## Calculated distance to the site's neighbours and change in volume per atom of point defects in crystals that contain tin

18 point defects in crystals that contain tin are listed below with their distance to the site's neighbours and change in volume per atom. All values were calculated with PET-OMat-S+D3(BJ) in UPET.

| crystal | crystal structure | defect | mean distance to neighbours (Å) | change in volume (%) |
|---|---|---|---|---|
| SnSiO4 | I-4 | 12.5% F | 1.6412 | 6.728 |
| CaSnB2O6 | R-3 | Al-doped, cell of 40 atoms | 1.9501 | -1.690 |
| ZnSi2SnO7 | C2 | Sb-doped, cell of 33 atoms | 1.9558 | 3.222 |
| SnO2 | P4_2/mnm | Cr-doped, cell of 24 atoms | 1.9635 | -2.815 |
| Si2GeSnO8 | Pm | 6.25% F | 2.0292 | 2.151 |
| ZnSnO3 | R-3 | 12.5% Cu | 2.0566 | -0.247 |
| Mg2GeSnN4 | Pc | 12.5% C | 2.1320 | 2.021 |
| SrSnO3 | R-3 | In-doped, cell of 30 atoms | 2.1967 | 0.860 |
| Cu2ZnSnS4 | I-4 | Se-doped, cell of 40 atoms | 2.4696 | -0.115 |
| PtSn2Se2S4 | P3m1 | 25% Sb | 2.6296 | 0.058 |
| Sn3Se4S2 | P3m1 | Hf-doped, cell of 36 atoms | 2.6812 | -0.114 |
| SnS2 | P6_3mc | 6.25% As | 2.6881 | 0.642 |
| Hf2AgIrSn2 | R3m | Nb-doped, cell of 24 atoms | 2.7329 | -0.605 |
| TiSn2Se5S | P3m1 | Cl-doped, cell of 36 atoms | 2.7589 | -0.470 |
| PtSnSe2S2 | P3m1 | 16.7% Bi | 2.7799 | 2.931 |
| Sn2Se3S | P3m1 | 12.5% Bi | 2.8391 | 0.829 |
| SnSe2 | CdI2 type | Te-doped, cell of 27 atoms | 2.9165 | 0.163 |
| ZrSnSeS3 | P3m1 | I-doped, cell of 24 atoms | 2.9508 | 1.972 |

The largest distance to the site's neighbours belongs to I-doped ZrSnSeS3, at 2.9508 Å. The smallest distance to the site's neighbours belongs to SnSiO4 with 12.5% F, at 1.6412 Å. Across these crystals, the distance to the site's neighbours does not follow the change in volume per atom in any clear way.